# Summary of band gaps across crystals of space group P3m1

Entries: 14 crystals of space group P3m1. Columns: band gaps, as calculated with HSE06 in VASP 6.6.1. These calculations use structures previously relaxed with PBE. The mean atomic mass is not a calculated result. It follows from the formula.

| crystal | mean atomic mass (u) | band gap (eV) |
|---|---|---|
| BaZr2TiPb2O9 | 61.74 | 4.00 |
| Mg2ZnS3 | 35.03 | 3.70 |
| MgSiN2 | 20.10 | 2.75 |
| Mg2TeS | 52.07 | 2.32 |
| CdPbSe2 | 119.39 | 1.60 |
| Y3Sc2InN6 | 46.29 | 1.46 |
| Cd3Te2Se | 111.90 | 1.06 |
| B2SbP | 43.59 | 0.98 |
| MgZn2HgO4 | 52.46 | 0.93 |
| K2Sn2SbP | 78.06 | 0.64 |
| GaIn2SbAs2 | 95.16 | 0.21 |
| B2SbN | 39.35 | 0.00 |
| GaInBiP | 106.12 | 0.00 |
| AlGaAsN | 46.41 | 0.00 |

Averaged over the 3 crystals that contain gallium, the band gap is 0.07 eV, against 1.77 eV for the remaining ones. No clear link between the mean atomic mass and the band gap is visible here.